Crystals of space group Pmm2: transverse speed of sound, formation energy and volume per atom

The table lists the transverse speed of sound, formation energy and volume per atom of 12 crystals of space group Pmm2, calculated with PBEsol in VASP 6.6.1. The mean atomic mass is not a calculated result. It follows from the formula.

```
crystal      transverse speed of sound (km/s)  formation energy (eV/atom)  mean atomic mass (u)  volume per atom (Å³)
NaYSO                                    1.56                       −2.08                 39.99                22.379
AlIn5P6                                  2.78                       −0.26                 65.58                24.475
YSc2InN4                                 4.60                       −1.43                 43.71                12.343
TiMoN2                                   5.78                       −1.29                 42.96                 9.610
CuRu3                                    3.19                        0.24                 91.69                12.975
NiRuWMo                                  2.88                        0.04                109.89                13.720
GaCu6Sb                                  2.28                       −0.02                 71.59                13.120
Ga3InSbAs2P                              2.64                       −0.23                 78.32                24.698
Hf3Zn                                    1.77                        0.02                150.21                19.636
CrMoN2                                   4.94                       −0.61                 43.99                 8.921
Zn4TeSeS2                                2.42                       −0.64                 66.53                22.039
TaNbP2                                   3.80                       −1.06                 83.95                15.497
```

Range of the transverse speed of sound: from 1.56 km/s for NaYSO to 5.78 km/s for TiMoN2. In most cases, the transverse speed of sound is lower where the volume per atom is larger.

One case against the trend: for AlIn5P6 the volume per atom is 24.475 Å³ and the transverse speed of sound is 2.78 km/s, for GaCu6Sb the volume per atom is 13.120 Å³ and the transverse speed of sound is 2.28 km/s. The larger volume per atom here comes with the higher transverse speed of sound. The 3 crystals that contain nitrogen have a mean transverse speed of sound of 5.11 km/s, the others one of 2.59 km/s.